Results for crystals that contain bromine: densities of states near the Fermi level

Calculated densities of states near the Fermi level for 14 crystals that contain bromine are given in the table. The calculations used r2SCAN as implemented in the unnamed code. The crystal structures had been relaxed with PBEsol before these calculations. The mean atomic mass requires no calculation beyond the formula itself.

\begin{tabular}{lrr}
\hline
crystal & DOS within 0.2 eV of the Fermi level (states/eV per atom) & mean atomic mass (u) \\
\hline
Au2Br3 (R-3c) & 0.8 & 126.7 \\
HfBr2 (fluorite) & 1.6 & 112.8 \\
CdSnSbBr (Pmmn) & 0.2 & 108.2 \\
Ag5AsBr2 (R-3m) & 0.2 & 96.8 \\
Rb2OsBr6 (Fm-3m) & 0.6 & 93.4 \\
CaHfAsBr (Pmm2) & 0.6 & 93.3 \\
Ag5Br2N (R-3m) & 0.2 & 89.1 \\
RbCuAgBr4 (I-4m2) & 0.2 & 82.4 \\
Cu2Br3 (R-3c) & 0.6 & 73.4 \\
RbLiCuBr4 (I-4m2) & 0.4 & 67.9 \\
K2Br3 (R-3c) & 0.9 & 63.6 \\
CaMnAsBr (Pmm2) & 0.1 & 62.5 \\
CaTiAsBr (Pmm2) & 0.3 & 60.7 \\
Li2Br3 (R-3c) & 1.0 & 50.7 \\
\hline
\end{tabular}

At the upper end of the density of states near the Fermi level values is HfBr2 with 1.6 states/eV per atom. At the lower end is CaMnAsBr with 0.1 states/eV per atom. Within this table, knowing the mean atomic mass of a crystal tells one little about its density of states near the Fermi level. The 3 crystals that contain silver have a mean density of states near the Fermi level of 0.2 states/eV per atom, against 0.6 states/eV per atom for the others.